Listed below are Young's modulus and density of 20 crystals that contain sulfur. All values were calculated with SevenNet-l3i5+D3(BJ) using SevenNet.

| crystal | structure | Young's modulus (GPa) | density (g/cm³) |
|---|---|---|---|
| In4Se3S | P3m1 | 32 | 5.22 |
| In2Cu2Se3S | C2 | 49 | 5.53 |
| CeZrS2O2 | R3m | 45 | 4.73 |
| Ge3SnSe4S4 | P1 | 22 | 4.21 |
| Hf3PtS8 | P2/m | 61 | 6.60 |
| Mo4SeS7 | P3m1 | 68 | 5.37 |
| ZrHf2S6 | C2/m | 69 | 5.42 |
| TiSnSe3S | P3m1 | 46 | 5.34 |
| Bi4Se3S3 | P2/m | 39 | 7.24 |
| TiPtS4 | P2/m | 72 | 5.65 |
| Zr2Se3S | P3m1 | 56 | 5.20 |
| Hf2Se3S | P-3m1 | 56 | 7.26 |
| Ga8Te3Se3S2 | Pm | 28 | 4.94 |
| Mg3Zn2CdSe3S3 | P31m | 45 | 3.82 |
| Na2Sr2CS | P-6 | 66 | 3.48 |
| MoS2 | P6_3/mmc | 75 | 5.08 |
| HfPtS4 | P2/m | 68 | 7.17 |
| RbHf2AlS6 | P4/mmm | 83 | 4.42 |
| In6Te4SeS | Cm | 29 | 6.23 |
| RbHf2AlS5O | Amm2 | 87 | 4.75 |

RbHf2AlS5O has the highest Young's modulus in the table, 87 GPa. The lowest belongs to Ge3SnSe4S4, with 22 GPa. No clear link between density and Young's modulus appears here. With density 4.73 g/cm³ for CeZrS2O2 and 4.75 g/cm³ for RbHf2AlS5O, the two are close, yet their Young's moduli differ clearly: 45 GPa against 87 GPa. For the 11 crystals that contain selenium, the Young's modulus averages 43 GPa. The remaining crystals average 70 GPa.